Calculations with rMS-RPBEl in VASP 6.6.1 supplied the extinction coefficient at 193 nm and mean nearest-neighbour distance of the 6 crystals that contain silicon shown in the table.

| crystal | structure | extinction coefficient at 193 nm | mean nearest-neighbour distance (Å) |
|---|---|---|---|
| FeSi2 | P4/mmm | 3.33 | 2.342 |
| FeRuSi4 | Pmma | 3.09 | 2.340 |
| FeRuSi4 | P4/mmm | 2.99 | 2.360 |
| RuSi2 | P4/mmm | 2.87 | 2.379 |
| CdSiAs2 | I-42d | 2.39 | 2.452 |
| SiSnAs2 | I-42d | 2.27 | 2.511 |

Crystals with a higher extinction coefficient at 193 nm generally have a smaller mean nearest-neighbour distance. FeSi2 has a higher extinction coefficient at 193 nm than FeRuSi4 (Pmma) (3.33 against 3.09), yet its mean nearest-neighbour distance is larger, at 2.342 Å against 2.340 Å.